# Calculated mean nearest-neighbour distance, elastic constant C12 and density of crystals of two elements

The mean nearest-neighbour distance, elastic constant C12 and density of 13 crystals of two elements are listed below. They were computed with SevenNet, using SevenNet-l3i5. The mean atomic mass is not a result of the calculations. It follows from the formula.

```
crystal             mean nearest-neighbour distance (Å)  C12 (GPa)  density (g/cm³)  mean atomic mass (u)
InPt3 (Cu3Au type)                                2.867     169.36            17.45                   175
CuIr (P4/mmm)                                     2.674     154.51            15.64                   128
Pd3Pt (Cu3Au type)                                2.796     168.67            13.81                   129
Cu3Pt (Cu3Au type)                                2.633     145.24            12.40                    96
Ru3Sb (Cu3Au type)                                2.781     230.27            11.60                   106
Cu12W (Im-3)                                      2.477     109.63             9.60                    73
FeGe2 (P4/mmm)                                    2.482     116.36             7.60                    67
HgS (wurtzite)                                    2.600      43.08             7.12                   116
ScIn3 (Cu3Au type)                                3.208      49.12             6.93                    97
Ga4C (R-3m)                                       2.082      43.37             4.93                    58
AlN (rock salt)                                   2.032     207.65             4.06                    20
SiGe (wurtzite)                                   2.417      49.91             3.81                    50
Si3N4 (I-43d)                                     1.756     189.59             3.41                    20
```

In this table, the elastic constant C12 and the density show no clear relation. The elastic constant C12 of Ru3Sb is 230.27 GPa, the highest in the table. The elastic constant C12 of HgS is 43.08 GPa, the lowest.